# Minimum direct gap and effective electron mass of crystals of three elements

We calculated the minimum direct gap and effective electron mass of 10 crystals of three elements. The method was PBE. The program was Quantum ESPRESSO 7.5. The results are collected in the table below. The structures used here were not relaxed with the same method. They were relaxed beforehand with LDA. One column is different from the others. The mean atomic mass comes from the formula, not from the calculations.

```
crystal          mean atomic mass (u)  minimum direct gap (eV)  electron mass (mₑ)
MgGeN2 (R3m)                     31.2                      0.5                0.15
InAlN2 (P3m1)                    42.5                      1.0                0.16
Ga2AsP (P3m1)                    61.3                      1.2                0.16
LiBeAs (P4/nmm)                  30.3                      1.3                0.31
ScAlN2 (R-3m)                    25.0                      1.5                0.34
ScInN2 (P3m1)                    46.9                      1.6                0.21
Li5AuCl6 (C2/m)                  37.0                      3.1                0.96
Al3InN4 (Pm-3m)                  31.5                      3.5                0.36
Li5AgCl6 (C2/m)                  29.6                      3.8                0.56
Al5GaN6 (P31m)                   24.1                      3.9                0.30
```

Now compare the minimum direct gap with the effective electron mass. Crystals with a larger minimum direct gap mostly have a larger effective electron mass as well. This is a tendency, not a strict rule. Here is one exception. The minimum direct gap of Al5GaN6 is 3.9 eV, and that of Li5AuCl6 is 3.1 eV. So Al5GaN6 has the larger minimum direct gap. But the effective electron mass of Al5GaN6 is smaller: 0.30 mₑ, compared with 0.96 mₑ for Li5AuCl6.

Here is one more case that does not follow the tendency. It concerns ScInN2 and LiBeAs. ScInN2 has a larger minimum direct gap than LiBeAs (1.6 eV and 1.3 eV). But ScInN2 has a smaller effective electron mass (0.21 mₑ and 0.31 mₑ). Let us start with the effective electron mass. Li5AuCl6 has the largest effective electron mass in the table, at 0.96 mₑ. MgGeN2 has the smallest, at 0.15 mₑ.